This table holds calculated density of states near the Fermi level and mean nearest-neighbour distance for 9 crystals of space group Immm. The method was PBEsol, and the program was VASP.

```
crystal      DOS within 0.2 eV of the Fermi level (states/eV per atom)  mean nearest-neighbour distance (Å)
Ba3Al2Sn2                                                        0.393                                 3.06
CrB4                                                             0.101                                 1.80
Sc3FeC4                                                          0.382                                 1.86
KNi2Sb2P2                                                        0.416                                 2.45
Mg2CuO3                                                          0.114                                 1.91
Ba2Sn3                                                           0.566                                 3.25
Pd2Pt4Si2Ge                                                      0.283                                 2.46
VPt2                                                             0.681                                 2.67
Sb2Se3                                                           0.589                                 2.86
```

The density of states near the Fermi level spans from 0.101 states/eV per atom for CrB4 to 0.681 states/eV per atom for VPt2. A higher density of states near the Fermi level usually goes with a larger mean nearest-neighbour distance in this table. Compare VPt2 and Ba3Al2Sn2. VPt2 has the higher density of states near the Fermi level, 0.681 states/eV per atom against 0.393 states/eV per atom. Its mean nearest-neighbour distance, 2.67 Å, is still smaller than the 3.06 Å of Ba3Al2Sn2.